The table below holds 16 arsenic-doped crystals. Its columns give the distance to the site's neighbours and change in volume per atom. The values come from calculations with PBE in the unnamed plane-wave code.

| crystal | crystal structure | defect | mean distance to neighbours (Å) | change in volume (%) |
|---|---|---|---|---|
| AuGe2SbTe5 | P3m1 | As-doped, cell of 36 atoms | 2.793 | -0.8 |
| K5Te3 | I4/m | As-doped, cell of 32 atoms | 3.794 | -0.3 |
| Si6GeSn | P-42m | As-doped, cell of 32 atoms | 2.476 | -0.2 |
| MgZnSe2 | P4/mmm | As-doped, cell of 32 atoms | 2.706 | 0.1 |
| CdHgTeS | R3m | As-doped, cell of 28 atoms | 2.608 | 0.3 |
| LaMn2Si2 | I4/mmm | As-doped, cell of 25 atoms | 2.421 | 0.3 |
| ZrTi3Si4 | Cmc2_1 | As-doped, cell of 32 atoms | 2.643 | 0.4 |
| ZnCr2S4 | spinel | As-doped, cell of 28 atoms | 2.456 | 0.4 |
| ZrCuSi2 | P4/nmm | As-doped, −1% biaxial strain in the (001) plane, cell of 32 atoms | 2.491 | 0.6 |
| GaInP2 | C2/m | As-doped, cell of 36 atoms | 2.759 | 0.7 |
| LaFe4P12 | Im-3 | As-doped, cell of 34 atoms | 2.370 | 0.9 |
| TaWMoP3 | P3m1 | As-doped, cell of 24 atoms | 2.567 | 1.0 |
| W2MoSi4Ge2 | Imm2 | As-doped, cell of 27 atoms | 2.700 | 1.0 |
| NiPdSi2 | P2_1/m | As-doped, cell of 32 atoms | 2.479 | 1.0 |
| MnNiP | P-62m | As-doped, cell of 27 atoms | 2.469 | 1.5 |
| LaGd3O6 | Pm | As-doped, cell of 30 atoms | 3.043 | 6.3 |

The change in volume per atom is largest for As-doped LaGd3O6 (6.3 %). It is smallest for As-doped AuGe2SbTe5 (-0.8 %). There is no clear tendency linking the change in volume per atom to the distance to the site's neighbours here. Consider the 3 crystals that contain lanthanum. Their change in volume per atom averages 2.5 %. For all other crystals, the average is 0.4 %.